Density and Young's modulus of crystals of four elements

The density and Young's modulus below were calculated for 13 crystals of four elements with PBE, using the unnamed code.

| crystal | structure | density (g/cm³) | Young's modulus (GPa) |
|---|---|---|---|
| TaNbCN | Pmm2 | 11.1 | 458.17 |
| Nb2CrWN2 | P4mm | 10.5 | 420.79 |
| Y2Sc3AlN6 | C2/m | 4.8 | 296.59 |
| Hf2SiSnO8 | Imm2 | 7.6 | 244.31 |
| Ba2ScSbO6 | Fm-3m | 6.3 | 218.91 |
| HfZn2SnO6 | R3 | 7.3 | 187.67 |
| Ba2SnPbO6 | P4/mmm | 7.5 | 179.28 |
| Y2NiPtSb2 | P-4m2 | 8.2 | 128.44 |
| Al4SbAs2P | Pmm2 | 3.5 | 95.70 |
| Al4SbAs2P | P-42m | 3.5 | 95.04 |
| La2AsClF2 | P4mm | 5.7 | 73.56 |
| Zn3Be2Te3Se2 | R3m | 5.1 | 70.82 |
| NbCu3SeS3 | R3m | 4.4 | 60.89 |

Of all entries, TaNbCN has the highest Young's modulus (458.17 GPa) and NbCu3SeS3 the lowest Young's modulus (60.89 GPa). On the whole, the density is higher where the Young's modulus is higher. Not all crystals follow this. Y2Sc3AlN6 has a higher Young's modulus than Y2NiPtSb2 (296.59 GPa against 128.44 GPa) but a lower density (4.8 g/cm³ against 8.2 g/cm³). Averaged over the 3 crystals that contain nitrogen, the Young's modulus is 391.85 GPa. For the others it is 135.46 GPa.